Table of volume per atom and density for crystals that contain molybdenum

Volume per atom and density, calculated with PET-OMat-S in UPET, for 12 crystals that contain molybdenum. Values are below. Mean atomic mass is not a calculated result. It follows from the formula.

| crystal | structure | volume per atom (Å³) | density (g/cm³) | mean atomic mass (u) |
|---|---|---|---|---|
| CrMo2Si2N5 | R3m | 9.04 | 6.8 | 37.0 |
| Ta5MoC3N3 | P3m1 | 10.82 | 13.8 | 89.9 |
| TaVMoSi6 | P2 | 13.71 | 6.7 | 55.2 |
| W3MoO12 | I4mm | 14.32 | 6.1 | 52.5 |
| Nb2MoO8 | Cmm2 | 14.60 | 4.2 | 37.3 |
| NiMo3 | Fm-3m | 14.67 | 9.8 | 86.6 |
| RuMo | WC type | 14.73 | 11.1 | 98.5 |
| MoGe2 | I4/mmm | 15.38 | 8.7 | 80.4 |
| NbPt6Mo | P-6m2 | 15.75 | 17.9 | 169.9 |
| TiMo3 | Pm-3n | 16.03 | 8.7 | 83.9 |
| W4Mo | R-3m | 16.09 | 17.2 | 166.3 |
| Au4Mo | C2/m | 17.45 | 16.8 | 176.8 |

Au4Mo has the largest volume per atom in the table, 17.45 Å³. CrMo2Si2N5 has the smallest, 9.04 Å³. Most crystals here follow one pattern. The larger the volume per atom, the higher the mean atomic mass. A few break it. Nb2MoO8 is an exception with respect to Ta5MoC3N3. Its volume per atom is larger (14.60 Å³ against 10.82 Å³), but its mean atomic mass is lower (37.3 u against 89.9 u). Close in volume per atom, not in mean atomic mass. TiMo3: 16.03 Å³ and 83.9 u. W4Mo: 16.09 Å³ and 166.3 u.